### A comparison of band gaps for crystals that contain lanthanum

The 10 crystals that contain lanthanum in the table below are compared by their band gaps, which were computed with the unnamed code at the LDA level. The mean atomic mass in the table is not a result of the calculations, since it follows directly from the chemical formula.

| crystal | structure | band gap (eV) | mean atomic mass (u) |
|---|---|---|---|
| LaIrSi3 | I4mm | 0.0 | 83.1 |
| LaSc | NiAs type | 0.0 | 91.9 |
| LaOF | P4/nmm | 4.6 | 58.0 |
| La3SbO3 | C2/m | 0.7 | 83.8 |
| LaTl3 | Cu3Au type | 0.0 | 188.0 |
| LaTiO2N | P2_1 | 1.1 | 46.6 |
| LaTiO2N | Pmma | 0.7 | 46.6 |
| LaPd3 | Pm-3m | 0.0 | 114.5 |
| La2O3 | Ia-3 | 3.3 | 65.2 |
| LaScO3 | Pnma | 3.9 | 46.4 |

The band gap and the mean atomic mass appear to be inversely linked, since a larger band gap generally comes with a lower mean atomic mass in this set. An example that breaks the trend is La2O3, whose band gap of 3.3 eV is larger than the 0.7 eV of LaTiO2N (Pmma), but whose mean atomic mass of 65.2 u is higher than the 46.6 u of LaTiO2N (Pmma). Taking only the 6 crystals that contain oxygen, the mean band gap is 2.4 eV, while for the remaining crystals it is 0.0 eV.